Mean nearest-neighbour distance and formation energy of crystals that contain arsenic

We report the mean nearest-neighbour distance and formation energy of 18 crystals that contain arsenic, calculated at the r2SCAN level with VASP.

| crystal | structure | mean nearest-neighbour distance (Å) | formation energy (eV/atom) |
|---|---|---|---|
| GaIn6As2P5 | I4mm | 2.640 | -0.0797 |
| BAs | zinc blende | 2.073 | -0.1069 |
| In4CuAgAs2Te4 | C222 | 2.637 | -0.3724 |
| Zr5As4 | P6_3/mcm | 2.745 | -1.1241 |
| CuRhAs | P-62m | 2.494 | -0.2078 |
| Zn2SiSnAs4 | Ama2 | 2.410 | -0.2096 |
| La2Pd4AsP3 | Amm2 | 2.552 | -1.0677 |
| Al2InSb2As | Imm2 | 2.564 | -0.3363 |
| Ga3In2SbAs4 | I-4m2 | 2.547 | -0.3436 |
| Ga3In4Sb4As3 | Cm | 2.604 | -0.2867 |
| SrHg2As2 | P-3m1 | 2.806 | -0.5146 |
| Nb2W2As3P5 | Cm | 2.478 | -0.4611 |
| Al3GaSbAs3 | R3m | 2.495 | -0.4696 |
| AlIn7Sb2As6 | Pm | 2.622 | -0.3489 |
| Nb2AsP | Cc | 2.557 | -0.9447 |
| In4Sb3As | P-43m | 2.745 | -0.2638 |
| ZrCuSiAs | P4/nmm | 2.588 | -0.6831 |
| Al3As2N | P3m1 | 2.174 | -0.5610 |

We find no clear connection between the formation energy and the mean nearest-neighbour distance in this set. For the 7 crystals that contain indium, the formation energy averages -0.2902 eV/atom. The other crystals average -0.5773 eV/atom. The formation energy is highest for GaIn6As2P5 (-0.0797 eV/atom) and lowest for Zr5As4 (-1.1241 eV/atom).